For each of 17 crystals that contain fluorine, we calculated the volume per atom and minimum direct gap with PBE, using SIESTA 5.4.2, and the results are collected in the table below. These results do not show that every crystal listed can be made. Some of them have so far existed only on paper.

| crystal | structure | volume per atom (Å³) | minimum direct gap (eV) |
|---|---|---|---|
| Cs2PtF6 | P-3m1 | 20.1 | 2.5 |
| LuScF6 | P2/m | 13.3 | 5.1 |
| Na2LiInF6 | Fm-3m | 13.6 | 4.7 |
| BaSnF6 | R-3 | 15.4 | 4.6 |
| Al4N3F3 | C2 | 10.1 | 3.0 |
| ScH2F | P4/mmm | 15.4 | 2.2 |
| BiF3 | Fm-3m | 12.3 | 3.9 |
| CdF2 | rutile | 16.0 | 3.0 |
| NaF | rock salt | 13.2 | 6.0 |
| RbAlF4 | P4/mbm | 14.3 | 7.1 |
| ScF3 | Fm-3m | 9.6 | 3.7 |
| Na2ScAgF6 | Fm-3m | 16.9 | 2.4 |
| LaYF6 | P2/m | 16.7 | 6.5 |
| KNa2ScF6 | Fm-3m | 18.0 | 5.1 |
| PbF2 | Pnma | 16.4 | 4.5 |
| YF3 | P-3m1 | 15.1 | 7.6 |
| Li2HfF6 | P-31m | 11.5 | 7.5 |

The volume per atom is largest for Cs2PtF6 (20.1 Å³) and smallest for ScF3 (9.6 Å³). There is no obvious tendency connecting volume per atom and minimum direct gap in this table, so one cannot be used to guess the other.